### Table of band gap, volume per atom and formation energy for crystals of space group Imm2

Below are the band gap, volume per atom and formation energy of 9 crystals of space group Imm2, all calculated with rVV10 in the unnamed code.

```
crystal      band gap (eV)  volume per atom (Å³)  formation energy (eV/atom)
WMo3S8                 0.8                  18.6                      -0.953
WMo3Se8                0.8                  21.3                      -0.561
TaMo3S8                0.0                  18.9                      -1.009
WMo3Te8                0.7                  26.6                      -0.129
W2TeSe3                0.9                  22.8                      -0.323
Mo3SnTe6Se2            0.0                  26.5                      -0.151
WMo3Te6Se2             0.7                  25.4                      -0.217
Nb3MoS8                0.0                  19.8                      -1.109
ReMo3S8                0.0                  18.5                      -0.821
```

There is a tendency for a larger volume per atom to come with a higher formation energy. Against this, Nb3MoS8 has a larger volume per atom than ReMo3S8 (19.8 Å³ against 18.5 Å³), while its formation energy is lower: -1.109 eV/atom against -0.821 eV/atom. A mean formation energy of -0.973 eV/atom holds for the 4 crystals that contain sulfur, compared with -0.276 eV/atom for the others. WMo3Te8 has the highest formation energy in the table, at -0.129 eV/atom, and Nb3MoS8 the lowest, at -1.109 eV/atom.